### Calculated effective hole mass and minimum direct gap for single layers

Here are 6 single layers. For each one we give the effective hole mass and minimum direct gap, calculated with rSCAN in GPAW. The crystal structures were relaxed beforehand with a different method, r2SCAN.

```
crystal    hole mass (mₑ)  minimum direct gap (eV)
InI3                 0.66                     2.29
Hf3TeSeS4            0.26                     1.70
HfSn3S8              0.38                     1.62
Zr3TeSeS4            0.27                     1.50
TiSn3S8              0.34                     1.25
Ge3TeSeS4            0.40                     0.79
```

In this table, the minimum direct gap and the effective hole mass show no clear relation. The effective hole mass spans a range from 0.26 mₑ for Hf3TeSeS4 to 0.66 mₑ for InI3.